Computed work function, surface energy and mean nearest-neighbour distance for films with (010) faces

The table lists the work function, surface energy and mean nearest-neighbour distance of 10 films with (010) faces, calculated with PBE in VASP.

| crystal | crystal structure | film | work function (eV) | surface energy (J/m²) | mean nearest-neighbour distance (Å) |
|---|---|---|---|---|---|
| GaAu(010) | Pnma | 7.5 Å | 4.252 | 0.7 | 2.61 |
| InS(010) | Pnnm | 16.0 Å | 4.417 | 0.7 | 2.57 |
| NiPdSi2(010) | Pmc2_1 | 5.9 Å | 4.259 | 1.7 | 2.35 |
| HfTiSi2(010) | P2_1/m | 7.4 Å | 3.749 | 1.9 | 2.50 |
| Hg(010) | bcc | 16.9 Å | 4.210 | 0.1 | 3.36 |
| MgCu2O3(010) | Pmmn | 9.5 Å | 5.484 | 1.2 | 1.97 |
| Al5In(010) | C2/m | 4.5 Å | 4.322 | 0.9 | 2.95 |
| ZnBi(010) | Pbca | 12.2 Å | 4.057 | 0.2 | 2.70 |
| KSb(010) | P2_1/c | 17.7 Å | 3.176 | 0.3 | 3.21 |
| Al2Ni(010) | P2_1/m | 4.2 Å | 4.410 | 1.4 | 2.50 |

Of the crystals listed, HfTiSi2(010) has the highest surface energy (1.9 J/m²) and Hg(010) the lowest (0.1 J/m²). The mean nearest-neighbour distance and the surface energy tend to run in opposite directions: a larger mean nearest-neighbour distance usually comes with a lower surface energy. The tendency fails for HfTiSi2(010) and MgCu2O3(010). Although HfTiSi2(010) has the larger mean nearest-neighbour distance, 2.50 Å against 1.97 Å, its surface energy of 1.9 J/m² is higher than the 1.2 J/m² of MgCu2O3(010).